Data set: formation energy, degree of spin polarisation near the Fermi level and mean nearest-neighbour distance of crystals that contain manganese

What follows is a table of formation energy, degree of spin polarisation near the Fermi level and mean nearest-neighbour distance for 14 crystals that contain manganese, computed with VASP at the PBEsol level.

```
crystal     structure  formation energy (eV/atom)  degree of spin polarisation (%)  mean nearest-neighbour distance (Å)
MnW3             R-3m                        0.11                               38                               2.6656
Mn4Co3Pd       P4/mmm                        0.02                               70                               2.4737
Mn2AlCu          Pmmm                        0.01                               33                               2.5658
MnZnTe2         P-6m2                        0.01                                2                               2.6769
MnNi5CuPt        Pmmm                       −0.04                               30                               2.4828
MnNi3          I4/mmm                       −0.07                               11                               2.4703
Sr2Mn2SiGe       Pmm2                       −0.07                                9                               2.7419
Mn3GaCo3Si       P4mm                       −0.20                                5                               2.3929
MnN          wurtzite                       −0.38                               42                               1.8332
MnZnCd2O4        P3m1                       −1.16                               58                               2.0457
Y2Mn2S3O3       P-4m2                       −1.75                               26                               2.1731
SrMn2O3          Cmmm                       −1.86                               39                               2.0299
Ti2MnCoO6          R3                       −2.33                               97                               1.9156
Ti2MnCrO6          R3                       −2.48                               95                               1.9417
```

Looking at the mean nearest-neighbour distance and the formation energy side by side, the two tend to increase together: a larger mean nearest-neighbour distance mostly comes with a higher formation energy. One departure from this trend is Sr2Mn2SiGe: its mean nearest-neighbour distance of 2.7419 Å is larger than that of Mn4Co3Pd (2.4737 Å), yet its formation energy, −0.07 eV/atom, is lower than the 0.02 eV/atom of Mn4Co3Pd.